Calculated maximum shift of a host atom and defect formation energy for point defects in crystals that contain barium

For 16 point defects in crystals that contain barium, the table gives the maximum shift of a host atom and defect formation energy as calculated in UPET at the PET-MAD-S 1.6 level.

```
crystal,crystal structure,defect,max. shift of a host atom (Å),defect formation energy (eV)
Ba3TiTa2O9,P-3m1,"Ti-on-Ta antisite, cell of 45 atoms",0.040,-1.478
BaAu2,P6/mmm,"Au vacancy, cell of 35 atoms",0.055,-0.300
Ba2CuHgO4,P4/mmm,"Hg-on-Ba antisite, cell of 32 atoms",0.059,6.541
BaCuAs,P6_3/mmc,"Cu vacancy, cell of 23 atoms",0.086,0.309
BaSrSi4,P2/m,"Ba vacancy, cell of 23 atoms",0.093,2.179
BaRu2As2,I4/mmm,"Ru vacancy, cell of 24 atoms",0.096,1.048
BaPtAs,P2_13,"As-on-Pt antisite, cell of 24 atoms",0.106,1.009
BaHg,CsCl type,"Ba vacancy, cell of 31 atoms",0.150,0.834
BaGa6Ir,P4/mmm,"Ga vacancy (next to 5 Ga), cell of 31 atoms",0.153,0.948
BaCaGa4P4,P-3m1,"F interstitial, cell of 31 atoms",0.186,-3.753
BaTaS3,P6_3/mmc,"S vacancy, cell of 29 atoms",0.264,3.059
BaMoO3,cubic perovskite,"Ba-on-Mo antisite, cell of 35 atoms",0.318,1.374
BaSrAl2As2,Pm,"Al vacancy (site 1 of 2), cell of 23 atoms",0.399,-0.179
BaAg4Sb2,R-3m,"Ag vacancy (7-fold site), cell of 27 atoms",0.462,0.399
BaCaAl4,Pmmm,"Al interstitial, cell of 25 atoms",0.527,0.596
BaTi2PbO6,P4mm,"Pb interstitial, cell of 31 atoms",0.967,7.558
```

The Pb interstitial in BaTi2PbO6 has the highest defect formation energy in the table, 7.558 eV, and the F interstitial in BaCaGa4P4 has the lowest defect formation energy, −3.753 eV. No clear trend links the maximum shift of a host atom to the defect formation energy across these crystals. For the 4 entries that contain oxygen, the mean defect formation energy comes to 3.499 eV. The other entries average 0.512 eV. Defect energies are given for neutral defects, with atoms exchanged with the pure elements.